### Results for crystals of space group Pmma: shear modulus, Debye temperature and Grüneisen parameter

For each of 9 crystals of space group Pmma, we calculated the shear modulus, Debye temperature and Grüneisen parameter with PBEsol, using VASP 6.6.1, and the results are collected in the table below.

```
crystal	shear modulus (GPa)	elastic Debye temperature (K)	Grüneisen parameter at 300 K
ScTi	38.35	385.2	0.9
IrW	205.02	420.1	2.2
MgCd	22.15	243.3	2.0
PtMo	157.07	419.5	2.2
SiGe	56.39	450.3	0.6
PtW	164.29	377.0	2.3
PtRe	148.68	357.1	2.5
OsRe	253.36	463.2	2.2
CdAu	22.36	161.5	3.3
```

Of all the crystals in the table, OsRe has the highest Debye temperature, at 463.2 K, and CdAu the lowest Debye temperature, at 161.5 K. As a rule, though not without exceptions, the crystals whose shear modulus is higher also have a higher Debye temperature.

Look at PtW and SiGe to see that the rule is not strict: PtW has a higher shear modulus (164.29 GPa against 56.39 GPa), but a lower Debye temperature (377.0 K against 450.3 K). Another exception is found with PtRe and ScTi. PtRe has the higher shear modulus of the two (148.68 GPa against 38.35 GPa), yet its Debye temperature is lower than that of ScTi (357.1 K against 385.2 K).